Values of density of states near the Fermi level, substitution energy and change in volume per atom for vanadium-doped crystals

The table lists 11 vanadium-doped crystals together with their density of states near the Fermi level, substitution energy and change in volume per atom. All values were calculated with PBE in Quantum ESPRESSO.

| crystal | crystal structure | defect | DOS within 0.4 eV of the Fermi level (states/eV per atom) | substitution energy (eV) | change in volume (%) |
|---|---|---|---|---|---|
| HfTiH4 | R-3m | V-doped, cell of 24 atoms | 0.44 | 1.2 | -1.5 |
| ZrW2 | cubic Laves | V-doped, cell of 24 atoms | 0.55 | 0.1 | -0.7 |
| Ba2FeMoO6 | Fm-3m | V-doped, cell of 40 atoms | 0.19 | -0.7 | -1.2 |
| WSiC2 | R3m | V-doped, cell of 28 atoms | 0.40 | -0.9 | -0.7 |
| Ta | bcc | V-doped, cell of 32 atoms | 1.31 | 0.2 | -0.7 |
| ZrAl | WC type | V-doped, cell of 36 atoms | 1.00 | 0.6 | -1.4 |
| WSi2 | I4/mmm | V-doped, −2.4% biaxial strain in the (001) plane, cell of 27 atoms | 0.18 | -0.6 | -0.2 |
| ZrHfTi2N4 | I-4m2 | V-doped, cell of 32 atoms | 0.42 | 1.6 | -0.2 |
| CrC | rock salt | V-doped, cell of 32 atoms | 0.83 | -1.1 | 0.2 |
| Al4W | I4/m | V-doped, cell of 25 atoms | 0.50 | -0.2 | -0.2 |
| Ta3NbC4 | Pm-3m | V-doped, cell of 32 atoms | 0.36 | 0.5 | -1.0 |

The density of states near the Fermi level and the substitution energy show no clear relation in this table. These defect energies are for neutral defects. The atoms that are added or removed are exchanged with the pure elements.